Using PET-OMAD-S in UPET 0.3.1, we calculated the mean nearest-neighbour distance and surface energy of 9 films with (10-10) faces that contain tellurium, and the results are collected in the table below.

```
crystal            crystal structure    film  mean nearest-neighbour distance (Å)  surface energy (J/m²)
CdTe(10-10)                 wurtzite   7.9 Å                                 2.75                   0.22
HgTe(10-10)                   P3_121   6.5 Å                                 2.74                   0.23
LiSbTe2(10-10)                 P-3m1  14.8 Å                                 2.88                   0.25
MgTe(10-10)                 wurtzite  12.0 Å                                 2.74                   0.31
Sn3Te2Se(10-10)                P-3m1   7.6 Å                                 2.88                   0.39
SnPb2Te2Se(10-10)              P-3m1  15.4 Å                                 2.98                   0.41
Pb3Te2Se(10-10)                P-3m1  11.6 Å                                 3.01                   0.44
PtTeSe(10-10)                  P-3m1  17.0 Å                                 2.58                   0.75
WTeO6(10-10)                     R-3   7.3 Å                                 1.84                   0.86
```

No crystal in the table has a surface energy above that of WTeO6(10-10), which comes to 0.86 J/m², and none falls below that of CdTe(10-10), at 0.22 J/m². In this table, the surface energy does not rise or fall in any consistent way with the mean nearest-neighbour distance.